### Effective electron mass and band gap of crystals of four elements

The table covers 6 crystals of four elements. Its columns give the effective electron mass and band gap, as calculated with PBEsol in PySCF 2.15.1. Before the calculations, all structures were relaxed with r2SCAN. The mean atomic mass comes from the formula alone, not from the calculations.

| crystal | electron mass (mₑ) | mean atomic mass (u) | band gap (eV) |
|---|---|---|---|
| Al2In2SbAs3 (Pm) | 0.03 | 78.77 | 0.3 |
| InB2PN2 (P3m1) | 0.20 | 32.57 | 0.3 |
| Ba2TlPCl2 (P-6m2) | 0.34 | 96.82 | 0.6 |
| GaB2PN2 (P3m1) | 0.40 | 25.06 | 0.7 |
| BaTi2SnO6 (Amm2) | 0.89 | 44.78 | 1.7 |
| Sr2HfGeO6 (Fm-3m) | 0.37 | 52.24 | 4.5 |

The effective electron mass ranges from 0.03 mₑ for Al2In2SbAs3 to 0.89 mₑ for BaTi2SnO6. Crystals with a larger effective electron mass mostly have a larger band gap as well. GaB2PN2 and Sr2HfGeO6 are an exception. GaB2PN2 has the larger effective electron mass (0.40 mₑ against 0.37 mₑ). Yet its band gap is smaller, at 0.7 eV against 4.5 eV.

Some of these crystals exist only on paper. Calculations of this kind do not show which of them can be made.